The following table gives 12 crystals of three elements together with their volume per atom, Fermi velocity and density, as obtained from TM calculations run in VASP.

| crystal | volume per atom (Å³) | mean Fermi velocity (×10⁵ m/s) | density (g/cm³) |
|---|---|---|---|
| MnAlCu2 (Heusler) | 12.450 | 7.66 | 6.969 |
| NbMoN2 (P-6m2) | 10.450 | 4.76 | 8.616 |
| AlCuPt2 (P4/mmm) | 13.574 | 6.18 | 14.701 |
| MnCo2Si (Heusler) | 10.808 | 5.00 | 7.716 |
| CuPd2Sn (P4/mmm) | 15.109 | 6.82 | 10.855 |
| AuPd2Sn (P4/mmm) | 16.539 | 4.63 | 13.266 |
| NbPtMo2 (P4/mmm) | 15.873 | 5.06 | 12.551 |
| NiPd2Sn (P4/mmm) | 14.768 | 1.78 | 10.970 |
| NbPtRh2 (P4/mmm) | 14.729 | 3.71 | 13.918 |
| NbCo2Ag (Heusler) | 13.346 | 3.17 | 9.912 |
| AgPd2Sn (P4/mmm) | 16.449 | 5.14 | 11.090 |
| NbAlCo2 (Heusler) | 12.907 | 3.94 | 7.647 |

In this table the Fermi velocity and the density show no clear relation to each other. The series CuPd2Sn 6.82 ×10⁵ m/s, AgPd2Sn 5.14 ×10⁵ m/s, AuPd2Sn 4.63 ×10⁵ m/s shows a group trend: as the element that changes moves down its group, the Fermi velocity drops step by step.